Calculated maximum zone-centre phonon frequency without LO shift and lattice parameter a of crystals of the CsCl type

The table lists the maximum zone-centre phonon frequency without LO shift and lattice parameter a of 12 crystals of the CsCl type. All values were calculated with PET-OMat-S in UPET 0.3.1.

\begin{tabular}{lrr}
\hline
crystal & max. phonon at Γ, no LO shift (cm⁻¹) & a (Å) \\
\hline
CsCl & 73.9 & 4.209 \\
NiW & 45.7 & 2.999 \\
FeNi & 222.6 & 2.840 \\
TaMo & 220.7 & 3.230 \\
CuIr & 230.8 & 2.975 \\
ZrRh & 158.1 & 3.294 \\
LaAg & 95.0 & 3.835 \\
BeAu & 257.6 & 2.961 \\
YCd & 120.1 & 3.752 \\
InIr & 152.8 & 3.255 \\
BaZn & 91.1 & 4.125 \\
ZrPd & 134.1 & 3.350 \\
\hline
\end{tabular}

The lattice parameter a of CsCl is 4.209 Å, the largest in the table. The lattice parameter a of FeNi is 2.840 Å, the smallest. As a tendency, the lattice parameter a is smaller in crystals whose maximum zone-centre phonon frequency without LO shift is higher. This does not hold for every pair. YCd does not fit the pattern when set beside NiW. Its maximum zone-centre phonon frequency without LO shift is higher (120.1 cm⁻¹ against 45.7 cm⁻¹). Its lattice parameter a is larger (3.752 Å against 2.999 Å).